We calculate the density and mean nearest-neighbour distance of 9 crystals of space group R3m. We use PBEsol and run the calculations in the unnamed code. The table below shows the results. The column of mean atomic mass needs no calculation. The formula determines it.

| crystal | mean atomic mass (u) | density (g/cm³) | mean nearest-neighbour distance (Å) |
|---|---|---|---|
| Ti3CO8 | 23.6 | 1.99 | 1.61 |
| Si4Sn | 46.2 | 3.39 | 2.39 |
| CsPbCl3 | 89.3 | 4.18 | 3.03 |
| Cu4GeP10 | 42.4 | 4.23 | 2.22 |
| MgZnTe2 | 86.2 | 4.68 | 2.67 |
| CaInSb | 92.2 | 5.03 | 3.02 |
| Ge9C | 66.6 | 5.35 | 2.31 |
| TaCu3Se3S | 80.1 | 6.21 | 2.35 |
| Ta2Mo2C3 | 84.3 | 12.07 | 2.13 |

CsPbCl3 has the largest mean nearest-neighbour distance in the table, at 3.03 Å. Ti3CO8 has the smallest, at 1.61 Å. The mean nearest-neighbour distance and the mean atomic mass tend to rise together. A larger mean nearest-neighbour distance usually goes with a higher mean atomic mass. An exception is Si4Sn against Ta2Mo2C3. Its mean nearest-neighbour distance is larger (2.39 Å against 2.13 Å), yet its mean atomic mass is lower (46.2 u against 84.3 u). Si4Sn and TaCu3Se3S match closely in mean nearest-neighbour distance, at 2.39 Å and 2.35 Å. In mean atomic mass they differ clearly, with 46.2 u and 80.1 u.